This table gives the change in volume per atom, density of states near the Fermi level and distance to the site's neighbours of 12 point defects in crystals that contain silicon. Every value was computed with PBEsol using VASP.

```json
[
  {"crystal": "Ga4SiPb", "crystal structure": "R3m", "defect": "6.25% Sn", "change in volume (%)": 1.58, "DOS within 0.4 eV of the Fermi level (states/eV per atom)": 0.432, "mean distance to neighbours (Å)": 2.983},
  {"crystal": "TaSi2", "crystal structure": "P6_422", "defect": "Sb-doped, cell of 27 atoms", "change in volume (%)": 2.34, "DOS within 0.4 eV of the Fermi level (states/eV per atom)": 0.310, "mean distance to neighbours (Å)": 2.913},
  {"crystal": "TiPt6Si2", "crystal structure": "P-6", "defect": "Sb-doped, cell of 27 atoms", "change in volume (%)": 2.54, "DOS within 0.4 eV of the Fermi level (states/eV per atom)": 0.289, "mean distance to neighbours (Å)": 2.751},
  {"crystal": "CoRuSi2", "crystal structure": "P4/mmm", "defect": "Ga-doped, cell of 32 atoms", "change in volume (%)": 0.55, "DOS within 0.4 eV of the Fermi level (states/eV per atom)": 0.457, "mean distance to neighbours (Å)": 2.670},
  {"crystal": "W3MoSi8", "crystal structure": "P2/m", "defect": "Hf-doped, cell of 24 atoms", "change in volume (%)": 2.01, "DOS within 0.4 eV of the Fermi level (states/eV per atom)": 0.231, "mean distance to neighbours (Å)": 2.657},
  {"crystal": "CoNi3Si4", "crystal structure": "Pmn2_1", "defect": "16.7% Ag", "change in volume (%)": 4.62, "DOS within 0.4 eV of the Fermi level (states/eV per atom)": 0.280, "mean distance to neighbours (Å)": 2.605},
  {"crystal": "RuSi", "crystal structure": "CsCl type", "defect": "6.25% Pd", "change in volume (%)": 0.91, "DOS within 0.4 eV of the Fermi level (states/eV per atom)": 0.267, "mean distance to neighbours (Å)": 2.570},
  {"crystal": "Pd4Pt2Si3", "crystal structure": "Amm2", "defect": "Zn-doped, cell of 36 atoms", "change in volume (%)": 0.18, "DOS within 0.4 eV of the Fermi level (states/eV per atom)": 0.167, "mean distance to neighbours (Å)": 2.544},
  {"crystal": "CoNi2Si6", "crystal structure": "P-3m1", "defect": "Al-doped, cell of 36 atoms", "change in volume (%)": 0.60, "DOS within 0.4 eV of the Fermi level (states/eV per atom)": 0.215, "mean distance to neighbours (Å)": 2.538},
  {"crystal": "Si3Ge3SnC", "crystal structure": "Pm", "defect": "16.7% As", "change in volume (%)": 0.40, "DOS within 0.4 eV of the Fermi level (states/eV per atom)": 0.182, "mean distance to neighbours (Å)": 2.502},
  {"crystal": "Ni2SiGe", "crystal structure": "P2_1/m", "defect": "25% Co", "change in volume (%)": -1.03, "DOS within 0.4 eV of the Fermi level (states/eV per atom)": 0.312, "mean distance to neighbours (Å)": 2.502},
  {"crystal": "Si7Sn9", "crystal structure": "Cmm2", "defect": "14.3% B", "change in volume (%)": -4.95, "DOS within 0.4 eV of the Fermi level (states/eV per atom)": 0.155, "mean distance to neighbours (Å)": 2.301}
]
```

As a rule, though not always, the entries with a larger distance to the site's neighbours also show a larger change in volume per atom. For Ga4SiPb with 6.25% Sn (distance to the site's neighbours 2.983 Å, change in volume per atom 1.58 %) and CoNi3Si4 with 16.7% Ag (distance to the site's neighbours 2.605 Å, change in volume per atom 4.62 %), the tendency fails: the larger distance to the site's neighbours belongs to Ga4SiPb with 6.25% Sn, yet its change in volume per atom is smaller. At 2.983 Å, the distance to the site's neighbours of Ga4SiPb with 6.25% Sn is the largest listed. Si7Sn9 with 14.3% B sits at the other end with 2.301 Å.